# Calculated static permittivity, electronic permittivity, lattice parameter c and shear modulus of crystals of space group C222

The table below contains 6 crystals of space group C222, together with their static permittivity, electronic permittivity, lattice parameter c and shear modulus as calculated in VASP 6.6.1 with PBEsol.

```json
[
  {"crystal": "Al4GaInP6", "static relative permittivity": 11.4, "electronic relative permittivity": 9.081, "c (Å)": 5.54, "shear modulus (GPa)": 44.1},
  {"crystal": "Sc2TaNbO8", "static relative permittivity": 59.1, "electronic relative permittivity": 5.041, "c (Å)": 5.55, "shear modulus (GPa)": 49.4},
  {"crystal": "Zr3HfO8", "static relative permittivity": 14.8, "electronic relative permittivity": 4.391, "c (Å)": 5.65, "shear modulus (GPa)": 40.6},
  {"crystal": "ZrGe2SnO8", "static relative permittivity": 13.5, "electronic relative permittivity": 4.265, "c (Å)": 5.45, "shear modulus (GPa)": 56.6},
  {"crystal": "HfSi2GeO8", "static relative permittivity": 14.3, "electronic relative permittivity": 3.779, "c (Å)": 5.18, "shear modulus (GPa)": 72.2},
  {"crystal": "ZrHf2O6", "static relative permittivity": 4.7, "electronic relative permittivity": 2.739, "c (Å)": 6.75, "shear modulus (GPa)": 11.3}
]
```

On the whole, a higher shear modulus goes together with a smaller lattice parameter c in this table. The tendency does not hold for every pair. For Sc2TaNbO8, the shear modulus is higher than for Al4GaInP6 (49.4 GPa and 44.1 GPa), but the lattice parameter c is larger (5.55 Å and 5.54 Å).